Computed electron affinity, ionisation energy and minimum direct gap for films with (101) faces

Below are 6 films with (101) faces with their electron affinity, ionisation energy and minimum direct gap. All values were calculated with PBE0@PBE using GPAW 26.7.0. All geometries were relaxed with PBE first, and the values here were calculated on those.

```
crystal       crystal structure    film  electron affinity (eV)  ionisation energy (eV)  minimum direct gap (eV)
HfSnO4(101)            I4_1/amd   9.7 Å                    3.71                   8.077                      4.4
MgZnO2(101)            I4_1/amd   7.7 Å                    3.43                   7.245                      4.3
CaCdF4(101)              P4/mmm  12.7 Å                    3.10                  10.130                      7.1
NaGaSe2(101)             I4/mcm   4.9 Å                    1.97                   5.406                      3.4
PtS(101)               P4_2/mmc  12.2 Å                    4.58                   6.692                      2.2
Bi2SeO2(101)             I4/mmm  11.2 Å                    2.78                   5.530                      2.9
```

At 7.1 eV, the minimum direct gap of CaCdF4(101) is the largest minimum direct gap here. The smallest minimum direct gap is that of PtS(101), at 2.2 eV. In most cases, the crystals with a larger minimum direct gap also show a higher ionisation energy. Compare NaGaSe2(101) with PtS(101). Although the minimum direct gap of NaGaSe2(101) is larger (3.4 eV against 2.2 eV), its ionisation energy is lower, at 5.406 eV against 6.692 eV.